### Computed band gap and effective hole mass for a set of crystals that contain magnesium

For 14 crystals that contain magnesium, the band gap and effective hole mass were calculated with PBE in CP2K 2026.2 and are given in the table. Before these calculations, each structure was relaxed with PBEsol. The mean atomic mass is not a calculated result. It follows from the formula.

| crystal | structure | mean atomic mass (u) | band gap (eV) | hole mass (mₑ) |
|---|---|---|---|---|
| Mg4CdS5 | I-4m2 | 37.0 | 2.72 | 0.76 |
| MgZn4O5 | P3m1 | 36.6 | 0.97 | 0.69 |
| Mg2SiGeN4 | Pc | 25.7 | 3.45 | 1.50 |
| CaMgTi2O6 | I-42m | 25.6 | 2.36 | 0.90 |
| MgZn5O6 | R3 | 37.3 | 1.14 | 0.59 |
| Mg4SiPbO8 | F-43m | 32.9 | 2.04 | 3.15 |
| MgZnCd2Te4 | I-4 | 103.1 | 1.29 | 0.22 |
| MgZn3Se4 | Pm | 67.0 | 1.51 | 0.31 |
| Mg3ZnSi4N8 | P1 | 22.7 | 3.79 | 1.19 |
| MgZrO3 | Pnma | 32.7 | 4.13 | 0.88 |
| Mg4Ga2O7 | P6_3/mmc | 26.8 | 2.52 | 2.58 |
| Mg3CdO4 | Cm | 31.2 | 1.98 | 1.10 |
| MgAlInO4 | R3m | 32.9 | 2.64 | 2.57 |
| MgSc2ZrO6 | P2_1/c | 30.1 | 3.85 | 1.02 |

As a rule, a higher mean atomic mass goes with a smaller effective hole mass, though not in every case. An exception: Mg4SiPbO8, with mean atomic mass 32.9 u, has an effective hole mass of 3.15 mₑ, while CaMgTi2O6, with mean atomic mass 25.6 u, has 0.90 mₑ. So Mg4SiPbO8 has the higher mean atomic mass, but its effective hole mass is larger. For the 5 crystals that contain zinc, the mean effective hole mass is 0.60 mₑ, against 1.61 mₑ for the others.